Listed below are 6 crystals of space group R3 with their lattice parameter a and minimum direct gap, as obtained from optPBE-vdW calculations in VASP.

<table>
<tr><th>crystal</th><th>a (Å)</th><th>minimum direct gap (eV)</th></tr>
<tr><td>Zr3SeS5</td><td>6.4307</td><td>1.31</td></tr>
<tr><td>SnPb3O6</td><td>5.7296</td><td>1.79</td></tr>
<tr><td>SiBPN4</td><td>4.6117</td><td>4.62</td></tr>
<tr><td>Hf3SeS5</td><td>6.3637</td><td>1.53</td></tr>
<tr><td>Sn3SeS5</td><td>6.5001</td><td>1.24</td></tr>
<tr><td>Sn3TeSe5</td><td>6.8544</td><td>0.42</td></tr>
</table>

Without a single exception, the ranking by lattice parameter a is the ranking by minimum direct gap turned around.